### A look at effective hole mass and band gap in crystals of space group P1

For 7 crystals of space group P1, the effective hole mass and band gap shown below come from calculations with r2SCAN, run in GPAW. Before these calculations, the crystal structures had been relaxed with PBEsol.

| crystal | hole mass (mₑ) | band gap (eV) |
|---|---|---|
| Al3In2BN6 | 1.66 | 2.73 |
| Ga5InAs2P4 | 0.26 | 1.41 |
| Al2GaAs2P | 0.26 | 1.73 |
| AlGa2As2P | 0.21 | 1.73 |
| AlGa5As4P2 | 0.19 | 1.58 |
| AlGa6InAs4P4 | 0.18 | 1.56 |
| GaIn5As2P4 | 0.17 | 0.91 |

Al3In2BN6 tops the list for effective hole mass with 1.66 mₑ, while GaIn5As2P4 comes last with 0.17 mₑ. As a rule, effective hole mass and band gap rise together in this table. The tendency has exceptions, among them Ga5InAs2P4 and AlGa5As4P2. Although the effective hole mass of Ga5InAs2P4 is larger, at 0.26 mₑ against 0.19 mₑ, its band gap is smaller: 1.41 eV against 1.58 eV.